The volume per atom, band gap and density of crystals of space group P2_1/m

The following table summarises calculated volume per atom, band gap and density for 10 crystals of space group P2_1/m, obtained with HSE06+D3 in VASP.

| crystal | volume per atom (Å³) | band gap (eV) | density (g/cm³) |
|---|---|---|---|
| ZrSe3 | 24.2 | 1.2 | 5.625 |
| HfSe3 | 23.7 | 1.1 | 7.273 |
| ZrS3 | 21.1 | 2.0 | 3.687 |
| HfS3 | 20.6 | 1.9 | 5.542 |
| AgCSN | 18.7 | 3.2 | 3.679 |
| TiS3 | 18.5 | 1.1 | 3.241 |
| SnH9C3I | 14.2 | 5.1 | 2.432 |
| SnH9C3Br | 12.8 | 5.7 | 2.259 |
| SnH9C3Cl | 12.1 | 6.0 | 1.953 |
| PbH9C3Cl | 12.0 | 5.1 | 2.840 |

The density and the band gap broadly move in opposite directions. Where the density is higher, the band gap is usually smaller. A counterexample is provided by HfS3, whose density of 5.542 g/cm³ is higher than the 3.241 g/cm³ of TiS3, while its band gap of 1.9 eV is larger than that of TiS3, which is 1.1 eV.